Below are calculated values of the longitudinal speed of sound, lattice parameter a and density for 16 crystals with the cubic perovskite structure that contain oxygen. The method is PBE, and the program is Quantum ESPRESSO.

| crystal | longitudinal speed of sound (km/s) | a (Å) | density (g/cm³) |
|---|---|---|---|
| SrPbO3 | 4.98 | 4.2837 | 7.2 |
| SrSnO3 | 6.49 | 4.1125 | 6.1 |
| LaAlO3 | 7.56 | 3.8169 | 6.4 |
| KNbO3 | 8.45 | 4.0251 | 4.6 |
| CaSnO3 | 7.14 | 4.0684 | 5.1 |
| SrTiO3 | 7.91 | 3.9382 | 5.0 |
| MgTiO3 | 9.19 | 3.8304 | 3.6 |
| GaBiO3 | 5.65 | 3.8992 | 9.2 |
| MgSnO3 | 7.15 | 4.0171 | 4.9 |
| SrZrO3 | 7.26 | 4.1746 | 5.2 |
| BaTiO3 | 7.17 | 4.0270 | 5.9 |
| CaTaO3 | 6.24 | 4.0233 | 6.9 |
| YTiO3 | 7.15 | 3.8856 | 5.2 |
| KTaO3 | 7.17 | 4.0258 | 6.8 |
| LaGaO3 | 6.62 | 3.9106 | 7.1 |
| SrMoO3 | 6.93 | 3.9972 | 6.0 |

- Crystals with a higher longitudinal speed of sound mostly have a lower density. There are exceptions.
- Compare LaAlO3 with CaSnO3. The longitudinal speed of sound is higher for LaAlO3 (7.56 km/s) than for CaSnO3 (7.14 km/s). Still, the density of LaAlO3 is higher, at 6.4 g/cm³ against 5.1 g/cm³.
- The mean longitudinal speed of sound is 7.86 km/s for the 4 crystals that contain titanium. It is 6.80 km/s for the remaining crystals.